## A table of density and volume per atom for crystals of space group I4/mmm

Collected here are 8 crystals of space group I4/mmm together with their density and volume per atom, as calculated in the unnamed plane-wave code with r2SCAN. Only the mean atomic mass is not a calculated result. It is obtained from the formula.

| crystal | mean atomic mass (u) | density (g/cm³) | volume per atom (Å³) |
|---|---|---|---|
| Ta3N | 139.2 | 15.2 | 15.22 |
| TaSi2 | 79.0 | 9.1 | 14.49 |
| GaCd2 | 98.2 | 7.6 | 21.33 |
| Sn | 118.7 | 7.3 | 27.14 |
| AlGa2N3 | 34.7 | 6.4 | 9.01 |
| As | 74.9 | 6.2 | 19.95 |
| Eu | 152.0 | 5.8 | 43.40 |
| ScH | 23.0 | 3.2 | 11.83 |

On the whole, the volume per atom is larger where the mean atomic mass is higher, although the rule is not strict. Ta3N and GaCd2 provide a counterexample. The mean atomic mass of Ta3N is higher (139.2 u against 98.2 u), but the volume per atom of Ta3N is smaller (15.22 Å³ against 21.33 Å³). At 43.40 Å³, the volume per atom of Eu is the largest in the table. At the other end stands AlGa2N3, whose volume per atom of 9.01 Å³ is the smallest.